This table gives calculated values of the estimated Vickers hardness and formation energy for 13 crystals that contain antimony, obtained with PBEsol in VASP.

\begin{tabular}{lrrr}
\hline
crystal & structure & estimated Vickers hardness (GPa) & formation energy (eV/atom) \\
\hline
Al7Sb2As4P & R3m & 5.4 & -0.32 \\
Al6Sb2As3P & P31m & 5.2 & -0.32 \\
Al2InSbP2 & Imm2 & 5.2 & -0.29 \\
Al3GaSb2As2 & P-4m2 & 5.1 & -0.24 \\
Al4Ga2Sb3As3 & Pm & 5.1 & -0.21 \\
Al5Sb3AsP & Cm & 5.0 & -0.23 \\
Al5Sb3As2 & Imm2 & 4.9 & -0.22 \\
Al3Sb2P & P3m1 & 4.8 & -0.19 \\
Al2GaInSb2As2 & Pmm2 & 4.6 & -0.18 \\
AlSb & Pa-3 & 4.6 & -0.03 \\
Al3Ga2InSb6 & P3m1 & 4.0 & -0.09 \\
AlGaIn2Sb4 & Amm2 & 3.5 & -0.08 \\
In2SbAs & Pmn2\_1 & 3.4 & -0.12 \\
\hline
\end{tabular}

In most of the table, where the estimated Vickers hardness is higher, the formation energy is lower. Compare AlSb (estimated Vickers hardness 4.6 GPa, formation energy -0.03 eV/atom) with In2SbAs (estimated Vickers hardness 3.4 GPa, formation energy -0.12 eV/atom). The estimated Vickers hardness is higher for AlSb, but the formation energy is higher, contrary to the tendency. The mean estimated Vickers hardness is 4.1 GPa for the 5 crystals that contain indium and 5.0 GPa for all others.